Crystals of space group I-43m: formation energy, density and lattice parameter a

Calculated with PET-MAD-S 1.6 in UPET: formation energy, density and lattice parameter a of 7 crystals of space group I-43m. The formula alone gives the mean atomic mass. It is not an output of the calculations.

```
crystal	formation energy (eV/atom)	density (g/cm³)	mean atomic mass (u)	a (Å)
VTl3Se4	-0.67	6.759	122.50	7.84
K3SbS4	-1.09	2.630	45.91	7.74
Na3SbS4	-0.96	2.891	39.87	7.16
Na3AsS4	-0.95	2.583	34.02	7.05
VAg3Se4	-0.26	6.713	86.30	6.99
Li3SbS4	-0.87	2.837	33.85	6.82
VCu3Se4	-0.07	6.325	69.68	6.64
```

Mostly, the density is higher in crystals whose formation energy is higher. Against the trend, VCu3Se4 has a higher formation energy than VTl3Se4, -0.07 eV/atom against -0.67 eV/atom, and a density that is lower, 6.325 g/cm³ against 6.759 g/cm³.

Down the group the formation energy drops without a break: Li3SbS4 -0.87 eV/atom, Na3SbS4 -0.96 eV/atom, K3SbS4 -1.09 eV/atom. Mean formation energy: -0.97 eV/atom for the 4 crystals that contain sulfur, -0.33 eV/atom for the others.